This log entry collects the mean nearest-neighbour distance and formation energy of 7 crystals of space group I4mm, calculated at the HSE06 level in the unnamed code.

| crystal | mean nearest-neighbour distance (Å) | formation energy (eV/atom) |
|---|---|---|
| BaGa3Pt | 2.73 | -0.705 |
| SrAuGe3 | 2.75 | -0.388 |
| SrCuGe3 | 2.66 | -0.309 |
| Zr4Ti4Ag3Au | 2.84 | -0.133 |
| SrAgGe3 | 2.79 | -0.254 |
| GePb3O4 | 2.15 | -1.039 |
| SrPdGe3 | 2.67 | -0.586 |

Looking down the mean nearest-neighbour distance column, the values run from 2.15 Å for GePb3O4 to 2.84 Å for Zr4Ti4Ag3Au. Sorting by mean nearest-neighbour distance roughly sorts by formation energy as well, with a larger mean nearest-neighbour distance usually meaning a higher formation energy. An exception is BaGa3Pt against SrCuGe3. Its mean nearest-neighbour distance is larger (2.73 Å against 2.66 Å), yet its formation energy is lower (-0.705 eV/atom against -0.309 eV/atom). Replacing one element by the next one down its group does not shift the mean nearest-neighbour distance consistently: SrCuGe3 2.66 Å, SrAgGe3 2.79 Å, SrAuGe3 2.75 Å.